Crystals of three elements: formation energies

Here we collect the formation energies of 10 crystals of three elements. The values come from calculations with PBEsol, run in VASP. The column for mean atomic mass does not come from the calculations. It is taken from the formula.

| crystal | structure | mean atomic mass (u) | formation energy (eV/atom) |
|---|---|---|---|
| HgZnTe2 | P-4m2 | 130.29 | −0.261 |
| Ta4CN | P312 | 124.97 | −0.870 |
| ZrWC | Pm | 95.69 | 0.000 |
| In5Sb2P3 | I-4m2 | 91.05 | −0.105 |
| KLaAs | Imm2 | 84.31 | −0.540 |
| ZrCoGe2 | Pmc2_1 | 73.85 | −0.377 |
| Zn4Se3O | R3m | 64.30 | −0.720 |
| Ba3Sn2O7 | I4/mmm | 63.45 | −2.434 |
| Zn5CdO6 | P3m1 | 44.61 | −1.387 |
| ZnGeO3 | Cm | 37.20 | −1.517 |

In most cases, a higher formation energy comes with a higher mean atomic mass. ZrCoGe2 and Ta4CN go against this trend. ZrCoGe2 has the higher formation energy of the two, −0.377 eV/atom against −0.870 eV/atom. Yet its mean atomic mass is lower: 73.85 u against 124.97 u.

ZrWC and HgZnTe2 also break the trend. ZrWC has the higher formation energy, 0.000 eV/atom compared with −0.261 eV/atom. But its mean atomic mass, 95.69 u, is lower than the 130.29 u of HgZnTe2. In this table, the formation energy of ZrWC is the highest, at 0.000 eV/atom. That of Ba3Sn2O7 is the lowest, at −2.434 eV/atom. Among these crystals, 4 contain oxygen. Their mean formation energy is −1.514 eV/atom. For the rest it is −0.359 eV/atom.